# The gap between filled and empty levels, outward shift of the neighbours and maximum shift of a host atom of point defects in crystals that contain silicon

The following table summarises calculated gap between filled and empty levels, outward shift of the neighbours and maximum shift of a host atom for 14 point defects in crystals that contain silicon, obtained with r2SCAN in the unnamed code.

| crystal | crystal structure | defect | gap between filled and empty levels (eV) | mean outward shift of neighbours (Å) | max. shift of a host atom (Å) |
|---|---|---|---|---|---|
| Si3Ge5Sn2 | Imm2 | Sn vacancy, cell of 29 atoms | 0.000 | −0.400 | 0.589 |
| Si3Ge | P3m1 | Si vacancy (site 6 of 12), cell of 47 atoms | 0.000 | −0.088 | 0.337 |
| Si3SnO8 | Immm | O vacancy (site 2 of 3), cell of 47 atoms | 3.108 | 0.082 | 0.310 |
| Si11Sn | R3 | Si vacancy (site 2 of 7), cell of 23 atoms | 0.000 | −0.193 | 0.570 |
| Si6Ge3Sn | R3m | Si vacancy (site 5 of 6), cell of 29 atoms | 0.000 | −0.549 | 2.091 |
| Cs2SiF6 | Fm-3m | Cs vacancy, cell of 35 atoms | 0.000 | 0.081 | 0.088 |
| TiFe4Si3 | P4/mmm | Si vacancy (site 3 of 3), cell of 31 atoms | 0.000 | 0.018 | 0.071 |
| Cd2SiGeO6 | R3 | Cd-on-Ge antisite, cell of 40 atoms | 0.689 | 0.212 | 0.282 |
| SiS2 | I-42d | S-on-Si antisite, cell of 24 atoms | 1.052 | 0.132 | 0.535 |
| Si2Ge3Sn | P3m1 | Ge-on-Sn antisite (site 1 of 2), cell of 48 atoms | 0.000 | −0.122 | 0.147 |
| Si2Ge3SnN8 | R3m | N vacancy (next to 3 Ge and 1 Sn), cell of 27 atoms | 0.000 | −0.085 | 0.401 |
| SiSn7 | P3m1 | Si vacancy, cell of 31 atoms | 0.000 | −0.420 | 1.555 |
| SnSiO4 | Cmmm | O vacancy (4-fold site), cell of 23 atoms | 2.811 | −0.207 | 0.810 |
| Si11Ge3 | Cm | Si vacancy (site 10 of 11), cell of 55 atoms | 0.000 | −0.225 | 0.416 |

The two ends of the range in maximum shift of a host atom are marked by the Si vacancy in Si6Ge3Sn, with 2.091 Å, and by the Si vacancy in TiFe4Si3, with 0.071 Å. Sorting the crystals by maximum shift of a host atom reveals a general tendency for the outward shift of the neighbours to be smaller where the maximum shift of a host atom is larger. Comparing the S-on-Si antisite in SiS2 with the Ge-on-Sn antisite in Si2Ge3Sn shows a departure from the tendency: the S-on-Si antisite in SiS2 has the larger maximum shift of a host atom (0.535 Å versus 0.147 Å) but the larger outward shift of the neighbours (0.132 Å versus −0.122 Å).